Lattice parameter b, lattice parameter a and density across crystals of space group P2/m that contain tellurium

The numbers below are calculated, not measured: lattice parameter b, lattice parameter a and density for 9 crystals of space group P2/m that contain tellurium, obtained with rev-vdW-DF2 in Quantum ESPRESSO.

| crystal | b (Å) | a (Å) | density (g/cm³) |
|---|---|---|---|
| CoAgTe4 | 3.940 | 5.204 | 7.49 |
| Bi4Te4SO | 4.189 | 7.234 | 7.76 |
| GeSnSb4Te8 | 4.331 | 7.529 | 6.28 |
| ZrTiTe4 | 3.846 | 6.588 | 6.35 |
| ZrHfTe2Se2 | 3.845 | 6.562 | 6.77 |
| ZrHfTi2Te8 | 3.854 | 6.695 | 6.80 |
| WSnTe4 | 3.731 | 6.213 | 7.68 |
| ZrWTe4 | 3.739 | 6.458 | 8.00 |
| MoSnTe4 | 3.710 | 6.170 | 6.96 |

There is a general tendency for the lattice parameter a to be larger when the lattice parameter b is larger, but it is a tendency, not a strict rule. For CoAgTe4 and ZrHfTe2Se2, the lattice parameter b is 3.940 Å and 3.845 Å, and the lattice parameter a is 5.204 Å and 6.562 Å. Here the crystal with the larger lattice parameter b has the smaller lattice parameter a, against the tendency. In this set, GeSnSb4Te8 has the largest lattice parameter b, 4.331 Å, and MoSnTe4 the smallest, 3.710 Å.